Calculated volume per atom, density of states near the Fermi level and density of crystals of space group Pmmm

We computed the volume per atom, density of states near the Fermi level and density of 8 crystals of space group Pmmm at the PBEsol level in GPAW, and the table gathers the values.

```
crystal,volume per atom (Å³),DOS within 0.2 eV of the Fermi level (states/eV per atom),density (g/cm³)
Na6GeTe,37.4,0.28,1.87
HfTa3C4,11.3,0.32,14.18
Pd3Pt3Si2,14.2,0.32,14.06
Ti3Al5,15.7,0.58,3.69
Ti3NbGe4,15.8,0.59,6.93
Mn2Zn4FePt,13.1,0.63,9.88
Re7W,14.8,0.81,20.92
FeNi2Pt,12.0,1.06,12.75
```

The volume per atom ranges from 11.3 Å³ for HfTa3C4 to 37.4 Å³ for Na6GeTe. Crystals with a larger volume per atom mostly show a lower density, although not every pair need follow this. The trend does not hold for Re7W and FeNi2Pt. Although the volume per atom of Re7W is larger (14.8 Å³ versus 12.0 Å³), its density (20.92 g/cm³) is higher than that of FeNi2Pt (12.75 g/cm³). What makes Re7W denser than FeNi2Pt, even with its larger volume per atom, is the mass of its atoms: 185.9 u on average, against 92.1 u.